We calculated the density, lattice parameter a and band gap of 6 crystals of space group Pm-3m that contain bromine with LAK in VASP. The table gives the values.

| crystal | density (g/cm³) | a (Å) | band gap (eV) |
|---|---|---|---|
| Li4BrCl3 | 2.5 | 5.218 | 7.3 |
| Li4Br3Cl | 3.2 | 5.420 | 6.6 |
| Li4IBr3 | 3.5 | 5.694 | 5.8 |
| Ca3AsBr3 | 3.4 | 5.957 | 2.2 |
| Li4I3Br | 3.8 | 5.986 | 5.1 |
| Sr3AsBr3 | 3.9 | 6.288 | 2.0 |

On the whole, the density was higher where the lattice parameter a was larger, although the tendency was not strict. Ca3AsBr3 did not follow this tendency. Its lattice parameter a was larger than that of Li4IBr3 (5.957 Å against 5.694 Å), yet its density was lower, at 3.4 g/cm³ against 3.5 g/cm³. The lattice parameter a ranged from 5.218 Å for Li4BrCl3 to 6.288 Å for Sr3AsBr3, so these two crystals had the smallest and the largest lattice parameter a in the set.